**Density of states near the Fermi level, surface energy, mean nearest-neighbour distance and work function of films that contain nickel**

For 12 films that contain nickel, the table gives the density of states near the Fermi level, surface energy, mean nearest-neighbour distance and work function as calculated with PBEsol in GPAW.

```
crystal          crystal structure    film  DOS within 0.2 eV of the Fermi level (states/eV per atom)  surface energy (J/m²)  mean nearest-neighbour distance (Å)  work function (eV)
Ni2Mo(001)                    Immm  15.2 Å                                                       0.96                   2.94                                2.509               5.216
NiRu3(110)                    Pmmm   4.3 Å                                                       1.24                   2.46                                2.497               5.203
NiCu(110)                   P4/mmm  14.0 Å                                                       1.58                   2.27                                2.450               4.993
Al3CoNi2(10-10)              P-3m1  14.0 Å                                                       0.62                   2.23                                2.417               4.479
NiGe(001)                     Pnma   8.6 Å                                                       0.49                   1.69                                2.334               4.556
TiNiSi4(11-20)                R-3m   3.6 Å                                                       0.49                   1.64                                2.303               4.346
HfNiSi4(11-20)                R-3m   7.3 Å                                                       0.44                   1.61                                2.343               4.569
NiRuSi4(101)                P4/mmm   9.5 Å                                                       0.52                   1.38                                2.333               5.033
NiSi(001)                    P2_13   6.7 Å                                                       0.38                   1.10                                2.303               4.680
Ni2BiAs(11-20)               P-6m2   3.8 Å                                                       0.58                   0.64                                2.362               4.141
BaNiS2(001)                 P4/nmm   8.8 Å                                                       0.46                   0.28                                2.488               4.020
Tl2NiSnTe4(100)              I-42m   8.4 Å                                                       0.77                   0.26                                2.735               4.733
```

- Crystals with a higher density of states near the Fermi level mostly have a larger mean nearest-neighbour distance as well.
- Not all crystals follow this. NiCu(110) has a higher density of states near the Fermi level than Tl2NiSnTe4(100) (1.58 states/eV per atom against 0.77 states/eV per atom) but a smaller mean nearest-neighbour distance (2.450 Å against 2.735 Å).
- A further exception: with 0.52 states/eV per atom against 0.46 states/eV per atom, NiRuSi4(101) has a higher density of states near the Fermi level than BaNiS2(001), yet a smaller mean nearest-neighbour distance (2.333 Å against 2.488 Å).